For 8 crystals of space group Pm that contain antimony, the volume per atom and density were calculated with PET-OMat-S in UPET and collected in the table below. The column of mean atomic masses was obtained from the formulas, not from the calculations.

| crystal | volume per atom (Å³) | mean atomic mass (u) | density (g/cm³) |
|---|---|---|---|
| Sr2VSbO6 | 16.2 | 44 | 4.6 |
| CrOsSb3As | 21.2 | 114 | 8.9 |
| GaIn2Sb3 | 34.3 | 111 | 5.4 |
| In8Sb3As5 | 32.2 | 104 | 5.3 |
| InB3Sb2P2 | 18.2 | 57 | 5.2 |
| Ge4Bi3SbTe10 | 33.7 | 129 | 6.3 |
| GaIn3SbAs3 | 29.8 | 95 | 5.3 |
| AlGa3Sb4 | 30.1 | 90 | 5.0 |

A higher density mostly went together with a higher mean atomic mass. An exception was CrOsSb3As: its density of 8.9 g/cm³ was higher than the 6.3 g/cm³ of Ge4Bi3SbTe10, yet its mean atomic mass, 114 u, was lower than that of Ge4Bi3SbTe10, 129 u. Despite having heavier atoms, Ge4Bi3SbTe10 was less dense than CrOsSb3As. Each atom took up 33.7 Å³, against 21.2 Å³ for CrOsSb3As, and this explained the result. With a density of 5.2 g/cm³, InB3Sb2P2 was close to GaIn3SbAs3 (5.3 g/cm³), but its mean atomic mass of 57 u differed clearly from the 95 u of GaIn3SbAs3.